For 11 point defects in crystals that contain tin, the maximum gap near the Fermi level, change in volume per atom and distance to the site's neighbours given here were obtained from r2SCAN+rVV10 calculations carried out with the unnamed code.

| crystal | crystal structure | defect | max. gap near the Fermi level (eV) | change in volume (%) | mean distance to neighbours (Å) |
|---|---|---|---|---|---|
| SnS2 | CdI2 type | 11.1% Si | 1.693 | -2.2 | 2.365 |
| Ca2SnO4 | Pbam | V-doped, cell of 28 atoms | 1.508 | -2.2 | 1.996 |
| NaSnP | P6_3mc | Al-doped, cell of 24 atoms | 0.374 | -1.6 | 2.391 |
| Sr4SnO6 | R-3c | Ge-doped, cell of 44 atoms | 3.617 | -1.5 | 1.963 |
| SnSb2Te4 | R-3m | 14.3% Ga | 0.338 | -1.3 | 3.056 |
| Pt2Sn3S10 | C2/m | As-doped, cell of 45 atoms | 0.880 | -0.6 | 2.652 |
| SnS | Pnma | Be-doped, cell of 32 atoms | 1.041 | -0.6 | 2.038 |
| GeSnBi4Te8 | C2/m | Br-doped, cell of 28 atoms | 0.691 | -0.1 | 3.097 |
| Cu2ZnSnS4 | Pmn2_1 | In-doped, cell of 32 atoms | 0.696 | 0.0 | 2.463 |
| CdAg2SnSeS3 | Cm | 16.7% Cl | 0.304 | 2.1 | 2.771 |
| Cu2ZnSnSe4 | I-42m | Mg-doped, cell of 32 atoms | 0.270 | 2.4 | 2.551 |

The distance to the site's neighbours is largest for Br-doped GeSnBi4Te8, at 3.097 Å, and smallest for Ge-doped Sr4SnO6, at 1.963 Å. In general, a larger distance to the site's neighbours goes along with a smaller maximum gap near the Fermi level in this set. Br-doped GeSnBi4Te8 and Mg-doped Cu2ZnSnSe4 go against this: Br-doped GeSnBi4Te8 has the larger distance to the site's neighbours of the two (3.097 Å against 2.551 Å), yet its maximum gap near the Fermi level is larger (0.691 eV against 0.270 eV).